Ionisation energy, minimum direct gap and electron affinity of films with (110) faces: calculated values

Calculated values of the ionisation energy, minimum direct gap and electron affinity are reported here for 12 films with (110) faces. All calculations were carried out in VASP at the r2SCAN level. The crystal structures had been relaxed with PBE before these calculations were made.

| crystal | crystal structure | film | ionisation energy (eV) | minimum direct gap (eV) | electron affinity (eV) |
|---|---|---|---|---|---|
| KBH4(110) | F-43m | 9.5 Å | 6.81 | 6.1 | 0.712 |
| ZnS(110) | zinc blende | 7.7 Å | 6.37 | 2.9 | 3.454 |
| CaV2O6(110) | C2/m | 13.8 Å | 7.62 | 2.8 | 4.848 |
| BaSe(110) | rock salt | 18.9 Å | 4.05 | 2.1 | 2.055 |
| GaN(110) | zinc blende | 11.2 Å | 5.98 | 1.8 | 4.211 |
| AlP(110) | zinc blende | 9.7 Å | 5.99 | 1.6 | 4.630 |
| InAgS2(110) | I-42d | 8.4 Å | 6.06 | 1.5 | 4.571 |
| Si(110) | diamond | 9.7 Å, H-capped | 4.88 | 1.3 | 3.575 |
| Ge(110) | diamond | 10.2 Å, H-capped | 4.56 | 1.2 | 3.687 |
| NaAgO(110) | half-Heusler | 6.0 Å | 3.93 | 0.6 | 3.309 |
| YScN2(110) | P4/mmm | 14.2 Å | 3.34 | 0.4 | 2.893 |
| PbSe(110) | rock salt | 11.0 Å | 4.61 | 0.4 | 4.265 |

A tendency is seen for the minimum direct gap to rise with the ionisation energy: a higher ionisation energy mostly goes with a larger minimum direct gap. An exception is found in InAgS2(110) and BaSe(110): the ionisation energy of InAgS2(110) is higher (6.06 eV against 4.05 eV), yet its minimum direct gap is smaller (1.5 eV against 2.1 eV).